SevenNet calculations at the SevenNet-0 level gave the elastic constant C11, longitudinal speed of sound and lattice parameter a of 7 crystals with the rock-salt structure shown in the table.

```
crystal	C11 (GPa)	longitudinal speed of sound (km/s)	a (Å)
ZrC	517	8.275	4.7228
ZrAs	260	5.271	5.4809
GeTe	169	4.183	6.0082
LaAs	128	4.037	6.1798
ScBi	118	3.123	6.0467
SnTe	116	3.620	6.4091
PbTe	98	2.902	6.5674
```

The lattice parameter a ranges from 4.7228 Å for ZrC to 6.5674 Å for PbTe. The elastic constant C11 and the lattice parameter a tend to change in opposite directions: crystals with a higher elastic constant C11 mostly have a smaller lattice parameter a. LaAs has a higher elastic constant C11 than ScBi (128 GPa against 118 GPa), but its lattice parameter a is larger (6.1798 Å against 6.0467 Å). For GeTe 6.0082 Å, SnTe 6.4091 Å, PbTe 6.5674 Å, where only one element changes down its group, the lattice parameter a becomes larger at every step. The mean lattice parameter a is 6.3282 Å for the 3 crystals that contain tellurium and 5.6075 Å for all other crystals in the table.